Below you'll find 8 crystals of four elements with their maximum atomic spin moments. These are calculated values. The method was PBE+U, run in VASP 6.6.1. Mean atomic mass needs no calculation here. The formula alone gives it.

| crystal | structure | mean atomic mass (u) | max. spin moment of an atom (μB) |
|---|---|---|---|
| NaFeAs2O7 | C2 | 30.97 | 4.3 |
| LiMnCuF6 | P4_2nm | 26.60 | 3.9 |
| CaLaCr2O6 | Pc | 37.90 | 2.9 |
| K3V3C2O12 | P31m | 24.31 | 0.8 |
| Ba2MnAs2O9 | P2_1/m | 44.53 | 3.1 |
| Ca2VAsO6 | Cmc2_1 | 30.20 | 1.9 |
| V2PbBi2O9 | Cmc2_1 | 62.22 | 0.0 |
| Ca3VCuO6 | C2/c | 30.07 | 1.0 |

NaFeAs2O7 has the largest maximum atomic spin moment in the table, at 4.3 μB. V2PbBi2O9 has the smallest, at 0.0 μB. There is no clear link between mean atomic mass and maximum atomic spin moment among these crystals. Split the table by whether the crystals contain vanadium. The 4 that do average 0.9 μB in maximum atomic spin moment, the others 3.5 μB.